# Results for longitudinal speed of sound and Young's modulus of crystals of four elements

This table contains 12 crystals of four elements. Their longitudinal speed of sound and Young's modulus were computed in UPET with PET-MAD-S 1.6.

| crystal | structure | longitudinal speed of sound (km/s) | Young's modulus (GPa) |
|---|---|---|---|
| Na2TiCrO6 | P4/mmm | 9.09 | 254.92 |
| TiNbCN | I-4m2 | 8.38 | 387.95 |
| Zr2HfTiN4 | Imm2 | 7.38 | 413.88 |
| Zr5HfC3N3 | Cm | 7.16 | 344.67 |
| Zr3HfSi4C8 | Cm | 6.63 | 140.73 |
| AlGa5As3P3 | Cm | 5.41 | 109.62 |
| NaLi3Ga4S8 | P-4 | 4.95 | 50.26 |
| AlIn3Sb2P2 | Cm | 4.28 | 68.86 |
| AlIn3Sb2P2 | Amm2 | 4.26 | 67.13 |
| ZnCd3Te2S2 | Cmm2 | 3.71 | 47.05 |
| Hf2Pt2SeS7 | Cm | 3.38 | 61.83 |
| Cs3BiAs2F18 | P-3 | 2.48 | 20.66 |

Of all entries, Zr2HfTiN4 has the highest Young's modulus, at 413.88 GPa, while Cs3BiAs2F18 has the lowest, at 20.66 GPa. Where the longitudinal speed of sound is higher, the Young's modulus is mostly higher too. One exception is given by Na2TiCrO6, whose longitudinal speed of sound (9.09 km/s) is higher than that of Zr2HfTiN4 (7.38 km/s) while its Young's modulus (254.92 GPa) is lower than that of Zr2HfTiN4 (413.88 GPa). The 3 crystals that contain nitrogen have a mean Young's modulus of 382.17 GPa. For the others, the mean is 91.23 GPa.